The following table collects calculated density of states near the Fermi level and maximum shift of a host atom for 9 platinum vacancies. We obtain them with PBE in the unnamed plane-wave code.

| crystal | crystal structure | defect | DOS within 0.4 eV of the Fermi level (states/eV per atom) | max. shift of a host atom (Å) |
|---|---|---|---|---|
| FePt3 | P4/mmm | Pt vacancy (site 2 of 2), cell of 31 atoms | 0.973 | 0.058 |
| NiPt | P4/mmm | Pt vacancy, cell of 31 atoms | 1.467 | 0.065 |
| PtRh | P4/mmm | Pt vacancy, cell of 31 atoms | 1.618 | 0.074 |
| TiPt8 | I4/mmm | Pt vacancy (next to 10 Pt and 2 Ti), cell of 26 atoms | 0.812 | 0.103 |
| TiPt | Pmma | Pt vacancy, cell of 31 atoms | 1.057 | 0.116 |
| PtSb2 | Pa-3 | Pt vacancy, cell of 23 atoms | 0.393 | 0.130 |
| PdPtGe2 | Pmn2_1 | Pt vacancy, cell of 31 atoms | 0.304 | 0.170 |
| CoPt3Si4 | Pm | Pt vacancy (site 2 of 3), cell of 31 atoms | 0.255 | 0.303 |
| Pt3Te4 | R-3m | Pt vacancy (next to 6 Te), cell of 27 atoms | 0.481 | 0.420 |

As a rule, the maximum shift of a host atom is smaller where the density of states near the Fermi level is higher. The tendency does not hold for the Pt vacancy in PtRh and the Pt vacancy in FePt3. Although the Pt vacancy in PtRh has a higher density of states near the Fermi level (1.618 states/eV per atom against 0.973 states/eV per atom), its maximum shift of a host atom is larger than that of the Pt vacancy in FePt3 (0.074 Å against 0.058 Å). The smallest maximum shift of a host atom belongs to the Pt vacancy in FePt3 (0.058 Å), the largest maximum shift of a host atom to the Pt vacancy in Pt3Te4 (0.420 Å).